## Ionisation energy, band gap and electron affinity across films that contain oxygen

Here we collect 6 films that contain oxygen. For each, the ionisation energy, band gap and electron affinity were calculated with revPBE+D3, using GPAW 26.7.0. Before these calculations, the structures were relaxed with a different method, PBE.

<table>
<tr><th>crystal</th><th>crystal structure</th><th>film</th><th>ionisation energy (eV)</th><th>band gap (eV)</th><th>electron affinity (eV)</th></tr>
<tr><td>SiGeO4(010)</td><td>P2_1/c</td><td>8.7 Å</td><td>8.066</td><td>2.7</td><td>5.4</td></tr>
<tr><td>GeSnO4(100)</td><td>Cmmm</td><td>13.1 Å</td><td>7.820</td><td>0.7</td><td>7.1</td></tr>
<tr><td>MgZnSn2O6(0001)</td><td>–</td><td>10 Å, Zn at the surface</td><td>6.725</td><td>2.6</td><td>4.2</td></tr>
<tr><td>MgSnO3(0001)</td><td>–</td><td>10 Å, Mg at the surface</td><td>5.931</td><td>3.0</td><td>2.9</td></tr>
<tr><td>MgCdSn2O6(0001)</td><td>–</td><td>10 Å, Cd at the surface</td><td>5.608</td><td>2.1</td><td>3.5</td></tr>
<tr><td>CaMgSn2O6(0001)</td><td>–</td><td>10 Å, Ca at the surface</td><td>3.444</td><td>2.5</td><td>1.0</td></tr>
</table>

- The highest ionisation energy in the table belongs to SiGeO4(010) (8.066 eV). The lowest ionisation energy belongs to CaMgSn2O6(0001) (3.444 eV).
- Crystals with a larger electron affinity mostly have a higher ionisation energy as well, although this is a tendency rather than a strict rule.
- Not every pair follows this. Although GeSnO4(100) has a larger electron affinity than SiGeO4(010) (7.1 eV against 5.4 eV), its ionisation energy is lower (7.820 eV against 8.066 eV).